**Calculated volume per atom and density of crystals that contain tantalum**

The table lists the volume per atom and density of 9 crystals that contain tantalum, which we calculate with rev-vdW-DF2 in VASP. Unlike the other columns, the mean atomic mass comes directly from the formula rather than from the calculations.

| crystal | volume per atom (Å³) | density (g/cm³) | mean atomic mass (u) |
|---|---|---|---|
| HfTa3C4 (I4/mmm) | 11.395 | 14.015 | 96.2 |
| Ta3Nb3CN5 (P4mm) | 10.897 | 11.474 | 75.3 |
| TaMoTe4 (Pm) | 25.777 | 8.453 | 131.2 |
| TaMo3Te8 (P-6m2) | 25.733 | 8.010 | 124.1 |
| TaMoTe2S2 (P-6m2) | 21.543 | 7.659 | 99.4 |
| TiTaMo2Te8 (Pmm2) | 26.161 | 7.625 | 120.1 |
| TaMo3Se8 (P-6m2) | 20.884 | 7.292 | 91.7 |
| TaMoSe2S2 (P3m1) | 19.937 | 6.926 | 83.2 |
| TaMo3S8 (P-6m2) | 18.224 | 5.507 | 60.4 |

The largest volume per atom belongs to TiTaMo2Te8, with 26.161 Å³. At the other end, the volume per atom of Ta3Nb3CN5 is smallest, with 10.897 Å³. The data show a broad trend in which the mean atomic mass is higher where the volume per atom is larger. Compared with HfTa3C4, TaMoSe2S2 has a larger volume per atom (19.937 Å³ against 11.395 Å³) but a lower mean atomic mass (83.2 u against 96.2 u), contrary to the trend. The 4 crystals that contain tellurium have a mean volume per atom of 24.803 Å³, and the others one of 16.267 Å³.